The table lists the maximum atomic spin moment and Fermi velocity of 17 crystals that contain iron, calculated with revPBE in FLEUR MaX-R8.1. The crystal structures had been relaxed beforehand with PBEsol. The mean atomic mass is independent of the calculations, being determined by the formula.

```
crystal      structure  max. spin moment of an atom (μB)  mean Fermi velocity (×10⁵ m/s)  mean atomic mass (u)
AlFe2Co         P4/mmm                             2.031                             2.5                  49.4
AlFe2Ir         P4/mmm                             2.053                             2.5                  82.7
AlFe2Rh         P4/mmm                             2.123                             3.0                  60.4
MnAlFeCo         F-43m                             2.345                             1.0                  49.2
Fe2Ni        CdI2 type                             2.487                             2.7                  56.8
MnFeCoPd          Pmmm                             2.561                             2.6                  69.0
Fe2CoNi          I-4m2                             2.598                             3.0                  57.3
FeNi            P4/mmm                             2.603                             4.8                  57.3
FeCo              Cmmm                             2.613                             3.8                  57.4
Fe2CoPt           Pmmm                             2.708                             3.1                  91.4
Fe2NiPt           Pmmm                             2.731                             4.3                  91.4
Fe2Ni     antifluorite                             2.777                             2.7                  56.8
FeCo         CsCl type                             2.797                             4.0                  57.4
FeCo2Ge        Heusler                             2.811                             2.9                  61.6
FePt            P4/mmm                             2.928                             5.4                 125.5
FeCoNiPt          Pmmm                             2.928                             3.8                  92.1
MnAlFeAu         F-43m                             3.115                             4.9                  83.7
```

The smallest maximum atomic spin moment, 2.031 μB, belongs to AlFe2Co, and the largest, 3.115 μB, to MnAlFeAu. Crystals with a higher Fermi velocity tend to have a larger maximum atomic spin moment as well. The trend does not hold for FeNi relative to FeCo2Ge. The Fermi velocity is higher for FeNi (4.8 ×10⁵ m/s) than for FeCo2Ge (2.9 ×10⁵ m/s), while the maximum atomic spin moment is smaller for FeNi (2.603 μB) than for FeCo2Ge (2.811 μB). Crystals that contain aluminium, 5 in number, average 2.333 μB in maximum atomic spin moment, while the remainder average 2.712 μB.